This table covers 16 sheets that contain selenium. For each, it gives the mean nearest-neighbour distance and band gap, calculated with PBE+D3(BJ) in GPAW.

| crystal | form | mean nearest-neighbour distance (Å) | band gap (eV) |
|---|---|---|---|
| Bi2Te2Se | 3 layers | 3.051 | 0.37 |
| ScSbTe2Se | parallel, Te over Te | 2.875 | 0.00 |
| BiAsTeSe2 | turned 180°, Te over Se | 2.829 | 0.43 |
| NbTeSe | 3 layers | 2.656 | 0.00 |
| TiTeSe | single layer | 2.611 | 0.00 |
| VTeSe | single layer | 2.549 | 0.00 |
| WSe2 | parallel, Se over W | 2.535 | 1.29 |
| PtSe2 | 2 layers | 2.518 | 0.19 |
| ReMoSe4 | 2 layers | 2.512 | 0.00 |
| NbSeS | 3 layers | 2.511 | 0.00 |
| Pt3Se5S | 3 layers | 2.474 | 0.00 |
| Ta2PdSe3S3 | single layer | 2.456 | 0.00 |
| WSeS | turned 180°, Se over S | 2.454 | 1.09 |
| TiSeS | parallel, S over Se | 2.453 | 0.00 |
| MoSeS | parallel, S over a hollow | 2.446 | 0.80 |
| NiPtSe2 | turned 180°, Se over Pt | 2.373 | 0.00 |

Band gap and mean nearest-neighbour distance vary without a clear pattern across the table.